This table collects calculated Poisson's ratio, shear modulus, elastic constant C13 and Debye temperature for 13 crystals that contain hafnium, obtained with PBEsol in the unnamed plane-wave code.

```
crystal    structure  Poisson's ratio  shear modulus (GPa)  C13 (GPa)  elastic Debye temperature (K)
ZrHfAsC       P4/mmm            0.239                  107      50.34                         446.43
Ba2ZrHfO6     P4/mmm            0.245                  102      82.62                         504.87
MgHfSi      P6_3/mmc            0.277                   56      67.64                         352.85
Hf2TaWN2        P4mm            0.335                   65     126.52                         290.08
HfWSi           P3m1            0.396                   37     147.65                         223.88
HfV3CN3         P4mm            0.258                  165     129.55                         691.72
ZrHfNbN3        P3m1            0.259                  167     214.78                         605.30
Hf2VCN2         P3m1            0.228                  179     176.33                         587.36
ZrHfN2      P6_3/mmc            0.217                  189     151.94                         612.87
Hf5Se4          I4/m            0.270                   52      75.67                         265.85
Zr2HfN3       I4/mmm            0.251                  164     110.91                         603.78
HfTiN2           R3m            0.315                   87     141.54                         463.39
HfGeSe4       I4_1/a            0.349                   27      50.78                         232.36
```

As a tendency, Poisson's ratio and shear modulus move in opposite directions across these crystals. ZrHfNbN3 has a higher Poisson's ratio than ZrHfAsC (0.259 against 0.239), yet its shear modulus is higher: 167 GPa against 107 GPa. Averaged over the 5 crystals that contain zirconium, the Poisson's ratio is 0.242, compared with 0.303 for the rest. The Poisson's ratio ranges from 0.217 for ZrHfN2 to 0.396 for HfWSi.